Each row is one of 17 crystals that contain carbon. The columns give the volume per atom and formation energy. These are calculated values, obtained with PBE in VASP.

```
crystal,volume per atom (Å³),formation energy (eV/atom)
Ta3Mo3Si2C4 (P-3m1),12.5,-0.31
Ti5CN4 (I4/m),9.7,-1.59
Sr5Co14C10 (Fmmm),11.0,0.21
Fe2RuBC (Pnnm),9.2,0.08
Sc5Cr2B2C5 (Cmmm),12.2,-0.33
Nd2Al3Fe4C3 (Cmcm),13.8,-0.16
Ta2V2C3N (Fmm2),10.4,-0.37
Hf2Ta2Fe2C (I-4m2),14.9,-0.34
Ir2B3C (Pmn2_1),10.2,0.11
ZnAl2GeC (P3m1),17.2,0.26
Tb4Ni13C4 (Cmmm),12.9,-0.34
TiW3CN3 (P3m1),10.3,-0.39
Si2CSO (Cc),16.1,-0.84
Ti3V3Al2C4 (P-3m1),11.8,-0.70
Nb7Mn6C8 (P6/m),11.5,0.08
ZrTaC2 (Pmmm),12.8,0.14
SnC (wurtzite),16.4,0.75
```

The highest formation energy belongs to SnC (0.75 eV/atom). The lowest formation energy belongs to Ti5CN4 (-1.59 eV/atom). In this table, the formation energy says little about the volume per atom. Of the crystals listed, 3 contain titanium. On average their formation energy is -0.89 eV/atom. The other crystals average -0.08 eV/atom.

PBE usually gives volumes slightly larger than measured ones. So its densities are slightly too low. Not all of these crystals may be possible to make. Calculations of this kind do not show this. Some exist only on paper.